Using PBE in GPAW 26.7.0, we calculate the ionisation energy and band gap for each of 11 films with (11-20) faces. The table shows the values.

```json
[
  {"crystal": "SiGeSn2(11-20)", "crystal structure": "R3m", "film": "6.5 Å, H-capped", "ionisation energy (eV)": 4.6, "band gap (eV)": 1.2},
  {"crystal": "SiGe(11-20)", "crystal structure": "R-3m", "film": "6.0 Å, H-capped", "ionisation energy (eV)": 4.8, "band gap (eV)": 1.4},
  {"crystal": "HgCdTe2(11-20)", "crystal structure": "–", "film": "7 Å, Te at the surface", "ionisation energy (eV)": 5.1, "band gap (eV)": 1.0},
  {"crystal": "GaAlAs2(11-20)", "crystal structure": "P3m1", "film": "6.1 Å", "ionisation energy (eV)": 5.4, "band gap (eV)": 0.9},
  {"crystal": "InCuSeS(11-20)", "crystal structure": "P3m1", "film": "8.0 Å", "ionisation energy (eV)": 4.9, "band gap (eV)": 0.3},
  {"crystal": "Sn2TeSe(11-20)", "crystal structure": "R-3m", "film": "4.4 Å", "ionisation energy (eV)": 4.8, "band gap (eV)": 1.1},
  {"crystal": "Ga2CS(11-20)", "crystal structure": "R3m", "film": "7.0 Å", "ionisation energy (eV)": 5.2, "band gap (eV)": 1.0},
  {"crystal": "MgZnCdO3(11-20)", "crystal structure": "P3m1", "film": "8.4 Å", "ionisation energy (eV)": 5.5, "band gap (eV)": 1.1},
  {"crystal": "InN(11-20)", "crystal structure": "wurtzite", "film": "10.7 Å", "ionisation energy (eV)": 5.3, "band gap (eV)": 0.3},
  {"crystal": "Hg2PBr(11-20)", "crystal structure": "R3m", "film": "6.5 Å", "ionisation energy (eV)": 5.7, "band gap (eV)": 1.8},
  {"crystal": "MgO(11-20)", "crystal structure": "P6_3/mmc", "film": "8.8 Å", "ionisation energy (eV)": 5.3, "band gap (eV)": 3.0}
]
```

The band gap does not follow the ionisation energy in any clear way in this set.